## Maximum atomic spin moments of crystals that contain manganese from calculation

Below are 18 crystals that contain manganese. Their maximum atomic spin moments come from AM05 calculations carried out in SIESTA 5.4.2. A relaxation with PBEsol preceded these calculations and fixed the structures. Unlike the other columns, the mean atomic mass comes directly from the formula, not from the calculations.

```
crystal             mean atomic mass (u)  max. spin moment of an atom (μB)
La2MnSnO6 (C2/m)                    54.7                             4.391
Mn2TeSe (Cm)                        79.1                             4.292
MnCdSeS (R3m)                       69.6                             4.276
MnCdSb2 (P4/nmm)                   102.7                             3.462
MnFe7Pt8 (Cmmm)                    125.4                             3.374
MnFe2Ni5Pt2 (P4mm)                  85.0                             3.110
MnCoNi6 (P4/mmm)                    58.3                             3.064
Mn4Cu4As3P (Amm2)                   60.8                             2.980
MnCo2Si (Heusler)                   50.2                             2.974
BaMnO3 (P6_3/mmc)                   48.1                             2.590
Zr2MnMoB8 (Pmmm)                    35.0                             2.586
MnFe3Ni4 (P2/m)                     57.2                             2.464
Mn3CuN (P-4m2)                      48.5                             2.446
Mn3Fe13 (P4/mmm)                    55.7                             2.240
MnFeP2 (Cc)                         43.2                             1.063
NbMnSi2 (P2_1)                      51.0                             0.921
MnFeP2 (Pmn2_1)                     43.2                             0.672
MnFeP2 (Pmc2_1)                     43.2                             0.580
```

Crystals with a larger maximum atomic spin moment mostly have a higher mean atomic mass as well. For La2MnSnO6 and MnFe2Ni5Pt2, the maximum atomic spin moment is 4.391 μB and 3.110 μB, and the mean atomic mass is 54.7 u and 85.0 u. Here the crystal with the larger maximum atomic spin moment has the lower mean atomic mass, against the tendency. Of the crystals listed, 4 contain phosphorus. Their mean maximum atomic spin moment is 1.324 μB, compared with 3.014 μB for the others.